## Calculated mean nearest-neighbour distance and band gap for crystals that contain lanthanum

The table below lists the mean nearest-neighbour distance and band gap of 9 crystals that contain lanthanum, all calculated with LAK in VASP 6.6.1. Calculations of this kind do not show whether all of these crystals can actually be made, and some of them exist only on paper.

<table>
<tr><th>crystal</th><th>mean nearest-neighbour distance (Å)</th><th>band gap (eV)</th></tr>
<tr><td>KLaNb2O6 (I-42m)</td><td>2.1715</td><td>0.00</td></tr>
<tr><td>NaLaSn2O6 (P4/mmm)</td><td>2.1878</td><td>2.69</td></tr>
<tr><td>Ca2LaPC (P4mm)</td><td>2.4868</td><td>0.19</td></tr>
<tr><td>Cs2NaLaCl6 (Fm-3m)</td><td>2.9334</td><td>5.56</td></tr>
<tr><td>LaClO (P4/nmm)</td><td>2.6694</td><td>4.72</td></tr>
<tr><td>La2O3 (P-3m1)</td><td>2.4571</td><td>4.29</td></tr>
<tr><td>RbLaO2 (R-3m)</td><td>2.6179</td><td>3.90</td></tr>
<tr><td>KLaO2 (R-3m)</td><td>2.5796</td><td>4.26</td></tr>
<tr><td>NaLaO2 (R-3m)</td><td>2.5023</td><td>4.74</td></tr>
</table>

As a rule of thumb, the mean nearest-neighbour distance follows the band gap here. A crystal whose band gap is larger mostly has a mean nearest-neighbour distance that is larger. The tendency does not hold everywhere. Compared with RbLaO2, La2O3 has a larger band gap (4.29 eV against 3.90 eV) but a smaller mean nearest-neighbour distance (2.4571 Å against 2.6179 Å). The band gap ranges from 0.00 eV for KLaNb2O6 up to 5.56 eV for Cs2NaLaCl6. In the series NaLaO2 4.74 eV, KLaO2 4.26 eV, RbLaO2 3.90 eV, only one element changes, moving down a group of the periodic table, and the band gap falls at every step.